The table below lists the band gaps of 12 crystals of three elements, calculated with HSE06 in VASP. The structures were not relaxed with the method used for these calculations. They come from an earlier relaxation with PBE. The mean atomic mass is not a calculated result. It follows directly from the chemical formula.

| crystal | mean atomic mass (u) | band gap (eV) |
|---|---|---|
| LiNbO3 (cubic perovskite) | 30 | 2.96 |
| ZrTi3O8 (Pm) | 30 | 4.35 |
| Si3SnC4 (P3m1) | 31 | 1.94 |
| SrTiO3 (I4/mcm) | 37 | 3.32 |
| WMoO6 (C2/m) | 47 | 1.13 |
| RbKCl2 (P4/mmm) | 49 | 6.20 |
| SrRuN2 (P4/nmm) | 54 | 0.00 |
| LaYO3 (P-3m1) | 55 | 5.55 |
| Mn3AgN (P-4m2) | 57 | 0.00 |
| Na2PdAs2 (Cmcm) | 60 | 1.00 |
| CsKCl2 (P4/mmm) | 61 | 5.87 |
| CsReSe4 (I4_1/amd) | 106 | 1.08 |

Knowing the mean atomic mass of a crystal in this set tells us little about its band gap.